### Crystals of space group P-31m: transverse speed of sound, minimum optical phonon frequency and static permittivity

This table holds calculated transverse speed of sound, minimum optical phonon frequency and static permittivity for 16 crystals of space group P-31m. The method is PBEsol, the program VASP.

```
crystal,transverse speed of sound (km/s),min. optical phonon at Γ (cm⁻¹),static relative permittivity
Al2MoO6,5.85,255.7,29.9
GaSiO3,4.20,183.5,8.1
CaSb2O6,3.20,136.6,9.5
CdAs2O6,3.30,133.5,11.1
SrAs2O6,3.55,127.4,10.0
SrSb2O6,2.97,125.1,9.2
HgAs2O6,2.44,98.2,13.4
PbAs2O6,2.99,84.8,17.8
SrBi2O6,2.27,81.7,11.6
SnSb2O6,2.72,79.2,24.0
PbSb2O6,2.59,76.0,16.2
GeSb2O6,2.92,56.3,54.4
In2MoO6,3.76,53.4,41.0
Ta2PbO6,2.30,22.6,33.4
CaTa2O6,2.75,14.0,20.2
Nb2PbO6,2.61,-94.4,43.7
```

At 255.7 cm⁻¹, the minimum optical phonon frequency of Al2MoO6 is the highest in the table. At -94.4 cm⁻¹, that of Nb2PbO6 is the lowest. In most cases, the crystals with the higher minimum optical phonon frequency have the lower static permittivity. Exceptions exist. For Al2MoO6, the minimum optical phonon frequency is 255.7 cm⁻¹ and the static permittivity 29.9, for SrBi2O6 they are 81.7 cm⁻¹ and 11.6, so the minimum optical phonon frequency of Al2MoO6 is higher while its static permittivity is higher.

A phonon frequency given here as negative is imaginary. The structure in question is therefore not stable in this form.